Electron affinity, ionisation energy and band gap for films that contain calcium

Given below: electron affinity, ionisation energy and band gap of 12 films that contain calcium. All values were calculated with HSE06@PBE, using GPAW. The crystal structures were relaxed beforehand with PBE.

<table>
<tr><th>crystal</th><th>crystal structure</th><th>film</th><th>electron affinity (eV)</th><th>ionisation energy (eV)</th><th>band gap (eV)</th></tr>
<tr><td>CaMgF4(010)</td><td>Cmmm</td><td>14.3 Å</td><td>2.147</td><td>10.11</td><td>7.961</td></tr>
<tr><td>CaIF(11-20)</td><td>P6_3/mmc</td><td>11.0 Å</td><td>1.829</td><td>6.55</td><td>4.722</td></tr>
<tr><td>CaMgGe(110)</td><td>half-Heusler</td><td>14.4 Å</td><td>2.780</td><td>3.90</td><td>1.125</td></tr>
<tr><td>Ca4AsPI2(010)</td><td>C2/m</td><td>8.7 Å</td><td>2.214</td><td>4.28</td><td>2.062</td></tr>
<tr><td>CaHF(110)</td><td>half-Heusler</td><td>11.6 Å</td><td>0.778</td><td>5.71</td><td>4.937</td></tr>
<tr><td>CaMg2Sb2(0001)</td><td>P-3m1</td><td>7.6 Å</td><td>2.144</td><td>4.37</td><td>2.229</td></tr>
<tr><td>CaLiAs(10-10)</td><td>P-62m</td><td>12.4 Å</td><td>1.938</td><td>3.33</td><td>1.392</td></tr>
<tr><td>CaCd2As2(11-20)</td><td>P-3m1</td><td>4.5 Å</td><td>3.478</td><td>5.06</td><td>1.580</td></tr>
<tr><td>CaSO4(110)</td><td>F-43m</td><td>9.1 Å</td><td>2.224</td><td>7.98</td><td>5.759</td></tr>
<tr><td>BaSr2CaO4(11-20)</td><td>–</td><td>8 Å, Ca at the surface</td><td>1.299</td><td>4.56</td><td>3.266</td></tr>
<tr><td>SrCaGe(001)</td><td>Pnma</td><td>18.4 Å</td><td>2.241</td><td>2.66</td><td>0.419</td></tr>
<tr><td>Ca4ZnO5(110)</td><td>I4/m</td><td>21.1 Å</td><td>1.171</td><td>4.86</td><td>3.693</td></tr>
</table>

Of all entries, CaMgF4(010) has the largest band gap and SrCaGe(001) the smallest: 7.961 eV and 0.419 eV. The band gap tends to be larger where the ionisation energy is higher. This does not hold for CaCd2As2(11-20) and CaMg2Sb2(0001). The ionisation energy of CaCd2As2(11-20), 5.06 eV, exceeds the 4.37 eV of CaMg2Sb2(0001), but the band gap of CaCd2As2(11-20) is smaller: 1.580 eV against 2.229 eV.